Here we collect calculated minimum direct gaps for 9 crystals that contain silicon. The calculations used PBE+D3(BJ) and were run in GPAW. All structures used here were first relaxed with PBE. The mean atomic mass is included for reference. It is fixed by the formula, not computed.

```
crystal    structure  mean atomic mass (u)  minimum direct gap (eV)
SiGeO4        C222_1                    27                    4.256
SiGeO4         P-3m1                    27                    3.652
BeSiN2         I-42d                    16                    3.547
ZnSiN2        Pna2_1                    30                    3.484
SiS2           I-42d                    31                    3.284
Si2GeSnO8         P1                    31                    2.957
Ge2SiN4         Imma                    33                    2.260
SnSiO4         P-3m1                    35                    1.677
Zn3SiO5          R3m                    34                    1.340
```

The minimum direct gap is largest for SiGeO4 (C222_1) (4.256 eV) and smallest for Zn3SiO5 (1.340 eV). The minimum direct gap and the mean atomic mass tend to move in opposite directions here: a larger minimum direct gap usually comes with a lower mean atomic mass. Compare SiGeO4 (C222_1) with BeSiN2. Although SiGeO4 (C222_1) has the larger minimum direct gap (4.256 eV versus 3.547 eV), its mean atomic mass of 27 u is higher than the 16 u of BeSiN2. Compare BeSiN2 and ZnSiN2. Their minimum direct gaps are almost equal, 3.547 eV and 3.484 eV, while the mean atomic mass is 16 u for BeSiN2 and 30 u for ZnSiN2.